Table: minimum direct gap, lattice parameter c, density and mean nearest-neighbour distance of crystals of space group P-3m1 that contain nitrogen

Calculated values of minimum direct gap, lattice parameter c, density and mean nearest-neighbour distance for 6 crystals of space group P-3m1 that contain nitrogen are given below. All runs used PBE+D3 in CP2K.

```
crystal	minimum direct gap (eV)	c (Å)	density (g/cm³)	mean nearest-neighbour distance (Å)
Ca2NCl	2.327	6.84	2.802	2.573
CaMg2N2	1.919	6.09	2.901	2.227
Ca2HN	1.778	6.13	2.438	2.466
Mg2CdN2	0.567	5.90	4.813	2.208
Ca2NF	1.658	6.13	2.957	2.453
SrMg2N2	1.644	6.38	3.715	2.294
```

In most cases, a crystal with a larger mean nearest-neighbour distance also showed a larger lattice parameter c. Ca2HN and SrMg2N2 were one exception. Although Ca2HN had the larger mean nearest-neighbour distance (2.466 Å, against 2.294 Å for SrMg2N2), its lattice parameter c of 6.13 Å was smaller than the 6.38 Å of SrMg2N2. At the top of the range for lattice parameter c stood Ca2NCl with 6.84 Å, and at the bottom stood Mg2CdN2 with 5.90 Å.